The work function and density of states near the Fermi level of films with (110) faces

Using Quantum ESPRESSO, the work function and density of states near the Fermi level of 9 films with (110) faces were calculated with WC. The results are set out in the table below. The calculations use structures that had previously been relaxed with r2SCAN.

```json
[
  {"crystal": "RuO2(110)", "crystal structure": "rutile", "film": "15.8 Å", "work function (eV)": 5.35, "DOS within 0.2 eV of the Fermi level (states/eV per atom)": 0.619},
  {"crystal": "MgNbPt2(110)", "crystal structure": "P4/mmm", "film": "10.1 Å", "work function (eV)": 4.45, "DOS within 0.2 eV of the Fermi level (states/eV per atom)": 0.619},
  {"crystal": "TiAu4(110)", "crystal structure": "I4/m", "film": "4.6 Å", "work function (eV)": 4.82, "DOS within 0.2 eV of the Fermi level (states/eV per atom)": 0.861},
  {"crystal": "TaVRu2(110)", "crystal structure": "P4/mmm", "film": "10.3 Å", "work function (eV)": 4.72, "DOS within 0.2 eV of the Fermi level (states/eV per atom)": 1.051},
  {"crystal": "CdAg(110)", "crystal structure": "CsCl type", "film": "11.7 Å", "work function (eV)": 4.53, "DOS within 0.2 eV of the Fermi level (states/eV per atom)": 0.372},
  {"crystal": "SrCd(110)", "crystal structure": "CsCl type", "film": "16.9 Å", "work function (eV)": 2.87, "DOS within 0.2 eV of the Fermi level (states/eV per atom)": 0.885},
  {"crystal": "TiAlNi2(110)", "crystal structure": "Heusler", "film": "4.1 Å", "work function (eV)": 4.34, "DOS within 0.2 eV of the Fermi level (states/eV per atom)": 1.135},
  {"crystal": "TiVCN(110)", "crystal structure": "P4/mmm", "film": "10.4 Å", "work function (eV)": 3.79, "DOS within 0.2 eV of the Fermi level (states/eV per atom)": 0.586},
  {"crystal": "Li2InNi(110)", "crystal structure": "F-43m", "film": "10.8 Å", "work function (eV)": 3.84, "DOS within 0.2 eV of the Fermi level (states/eV per atom)": 0.478}
]
```

Knowing the density of states near the Fermi level of a crystal in this table tells us little about its work function. Looking down the column for density of states near the Fermi level, we find the highest value for TiAlNi2(110) (1.135 states/eV per atom) and the lowest for CdAg(110) (0.372 states/eV per atom).